Listed below are 8 films that contain oxygen with their minimum direct gap and ionisation energy, all calculated with rSCAN in VASP. Prior to these calculations, PBE was used to relax the structures.

\begin{tabular}{lrrrr}
\hline
crystal & crystal structure & film & minimum direct gap (eV) & ionisation energy (eV) \\
\hline
MgO(10-10) & P6\_3/mmc & 18.3 Å & 3.63 & 5.58 \\
ZnBeO2(11-20) & P3m1 & 7.4 Å & 2.93 & 6.32 \\
LiBO2(110) & I-42d & 8.9 Å & 6.52 & 6.92 \\
ZrHfO4(010) & – & 10 Å, O at the surface & 3.84 & 7.44 \\
HfO2(001) & Pbca & 15.3 Å & 4.14 & 7.64 \\
TaAlO4(110) & I4\_1md & 9.2 Å & 3.49 & 8.41 \\
SnSiO4(100) & P2\_1 & 9.3 Å & 3.00 & 8.58 \\
SiGeO4(100) & Cmmm & 6.1 Å & 3.70 & 8.68 \\
\hline
\end{tabular}

- Between minimum direct gap and ionisation energy, the table shows no evident link.
- LiBO2(110) has the largest minimum direct gap in the table, at 6.52 eV, and ZnBeO2(11-20) the smallest, at 2.93 eV.
- MgO(10-10) and SiGeO4(100) have nearly the same minimum direct gap (3.63 eV and 3.70 eV) but clearly different ionisation energy: 5.58 eV against 8.68 eV.